The table lists the maximum zone-centre phonon frequency without LO shift, density of states near the Fermi level and density of 17 crystals of two elements, calculated with LDA in GPAW. The mean atomic mass requires no calculation, as the formula determines it.

<table>
<tr><th>crystal</th><th>structure</th><th>max. phonon at Γ, no LO shift (cm⁻¹)</th><th>mean atomic mass (u)</th><th>DOS within 0.2 eV of the Fermi level (states/eV per atom)</th><th>density (g/cm³)</th></tr>
<tr><td>CoCu2</td><td>fluorite</td><td>272.1</td><td>62.0</td><td>1.761</td><td>8.06</td></tr>
<tr><td>WSi</td><td>CsCl type</td><td>284.1</td><td>106.0</td><td>1.065</td><td>12.85</td></tr>
<tr><td>PtSe2</td><td>CdI2 type</td><td>219.2</td><td>117.7</td><td>0.250</td><td>10.20</td></tr>
<tr><td>LaIn3</td><td>Cu3Au type</td><td>151.3</td><td>120.8</td><td>0.520</td><td>8.01</td></tr>
<tr><td>MgAg2</td><td>Immm</td><td>237.2</td><td>80.0</td><td>0.295</td><td>8.04</td></tr>
<tr><td>AlP</td><td>NiAs type</td><td>434.1</td><td>29.0</td><td>0.168</td><td>3.08</td></tr>
<tr><td>NaCu2</td><td>cubic Laves</td><td>272.1</td><td>50.0</td><td>0.263</td><td>5.79</td></tr>
<tr><td>GaCo</td><td>CsCl type</td><td>248.7</td><td>64.3</td><td>0.672</td><td>9.49</td></tr>
<tr><td>TaSi</td><td>P6_3/mmc</td><td>471.7</td><td>104.5</td><td>0.816</td><td>8.71</td></tr>
<tr><td>Li3Mg</td><td>Fm-3m</td><td>344.7</td><td>11.3</td><td>0.527</td><td>0.99</td></tr>
<tr><td>VH2</td><td>fluorite</td><td>1401.2</td><td>17.7</td><td>0.444</td><td>4.97</td></tr>
<tr><td>GaRh</td><td>CsCl type</td><td>192.5</td><td>86.3</td><td>0.408</td><td>10.87</td></tr>
<tr><td>CuPd</td><td>CsCl type</td><td>228.9</td><td>85.0</td><td>0.983</td><td>11.17</td></tr>
<tr><td>MgSc</td><td>CsCl type</td><td>271.9</td><td>34.6</td><td>1.261</td><td>2.66</td></tr>
<tr><td>BaGe2</td><td>CdI2 type</td><td>216.8</td><td>94.2</td><td>0.178</td><td>5.94</td></tr>
<tr><td>WMo</td><td>CsCl type</td><td>184.4</td><td>139.9</td><td>0.533</td><td>15.31</td></tr>
<tr><td>LiMg</td><td>CsCl type</td><td>331.5</td><td>15.6</td><td>0.404</td><td>1.37</td></tr>
</table>

At the extremes of maximum zone-centre phonon frequency without LO shift lie VH2, with 1401.2 cm⁻¹, and LaIn3, with 151.3 cm⁻¹. Crystals with a higher maximum zone-centre phonon frequency without LO shift tend to have a lower mean atomic mass. TaSi departs from this trend: its maximum zone-centre phonon frequency without LO shift of 471.7 cm⁻¹ exceeds the 271.9 cm⁻¹ of MgSc, yet its mean atomic mass of 104.5 u is higher than the 34.6 u of MgSc.